# Results for crystals that contain bismuth: band gaps

We calculated the band gaps of 16 crystals that contain bismuth with mBJ, using VASP, and collect the results here. We took the structures as relaxed with PBE+D3(BJ) and did not relax them again. Unlike the other columns, the mean atomic mass is taken from the formula rather than calculated.

```
crystal	structure	band gap (eV)	mean atomic mass (u)
BiSbTeSeS	R3m	1.01	113.87
InBi2SbTeSe5	Cm	0.72	117.70
Bi2Sb2Te5Se	P2/m	0.25	137.85
BiSb3Te4S2	Cm	0.27	114.88
Bi2Se3	R-3m	0.63	130.97
AuBiCl4	C2/m	1.60	91.29
Bi2Te3	R-3m	0.53	160.15
BiSbTeS2	P2/m	1.12	104.49
InBi2SbTe3Se3	Cm	0.44	127.43
Bi2SbAsTe5Se	Pm	0.33	133.16
InBi2SbTe4Se2	Cm	0.23	132.29
InBi2SbTe6	Cm	0.24	142.01
BiSbTeSe2	R3m	0.69	123.26
BiSbTeS2	R3m	1.23	104.49
BiSbTeSe2	P2/m	0.62	123.26
InBi2SbSe6	Cm	0.90	112.84
```

In this table, AuBiCl4 has the largest band gap, at 1.60 eV, and InBi2SbTe4Se2 the smallest, at 0.23 eV. As a rule, the mean atomic mass is lower where the band gap is larger, with some exceptions. The trend does not hold for Bi2Se3 and BiSb3Te4S2. With 0.63 eV against 0.27 eV, Bi2Se3 has the larger band gap, and still its mean atomic mass, at 130.97 u, is higher than that of BiSb3Te4S2, at 114.88 u. The 13 crystals that contain tellurium have a mean band gap of 0.59 eV, and the others one of 1.04 eV.